## Crystals of two elements and their calculated volume per atom and density of states near the Fermi level

For 11 crystals of two elements, the volume per atom and density of states near the Fermi level were calculated with r2SCAN, using the unnamed plane-wave code, and the results are collected in the table.

\begin{tabular}{lrrr}
\hline
crystal & structure & volume per atom (Å³) & DOS within 0.2 eV of the Fermi level (states/eV per atom) \\
\hline
HgTe & rock salt & 28.23 & 0.6 \\
Si3Sn2 & R-3m & 25.57 & 0.1 \\
MgRh & CsCl type & 14.75 & 0.5 \\
WB & I4\_1/amd & 10.34 & 0.3 \\
VO & Pm-3m & 9.83 & 0.6 \\
Ag8Au & I4/mmm & 17.30 & 0.2 \\
NbAl & I4\_1/amd & 16.80 & 0.5 \\
MoGe & P2\_13 & 15.35 & 0.7 \\
V7Ru & Im-3m & 13.18 & 1.4 \\
CuC6 & P6/mmm & 9.07 & 0.3 \\
Lu3N2 & R-3m & 16.54 & 0.5 \\
\hline
\end{tabular}

The volume per atom spans from 9.07 Å³ for CuC6 to 28.23 Å³ for HgTe. Sorting by density of states near the Fermi level does not put the volume per atom values into any recognisable order.